I used UPET 0.3.1 with PET-OMat-S to calculate the density and volume per atom of 8 crystals of space group R-3m. The table collects the results. I did not calculate the mean atomic mass. It follows directly from the formula of each crystal.

```
crystal   density (g/cm³)  volume per atom (Å³)  mean atomic mass (u)
AlSi2               2.610                17.638                    28
LiMnS2              3.238                16.154                    31
Al4CoNi2            5.136                13.127                    41
Mn3Fe4              8.238                11.178                    55
Hf2Ti3N5            9.054                10.465                    57
NiCu5               7.515                13.863                    63
Zr2FeNi3            8.141                14.086                    69
W3Mo               16.717                16.079                   162
```

- The density ranges from 2.610 g/cm³ for AlSi2 to 16.717 g/cm³ for W3Mo.
- In most pairs of crystals, the one with the higher mean atomic mass also has the higher density.
- I note NiCu5 and Mn3Fe4 as one departure from the rule. The mean atomic mass of NiCu5 (63 u) is higher than that of Mn3Fe4 (55 u), and still its density, 7.515 g/cm³, is lower than 8.238 g/cm³.
- NiCu5 is less dense than Mn3Fe4 even though its atoms are heavier. The reason is that they take up more room, with a volume per atom of 13.863 Å³ against 11.178 Å³.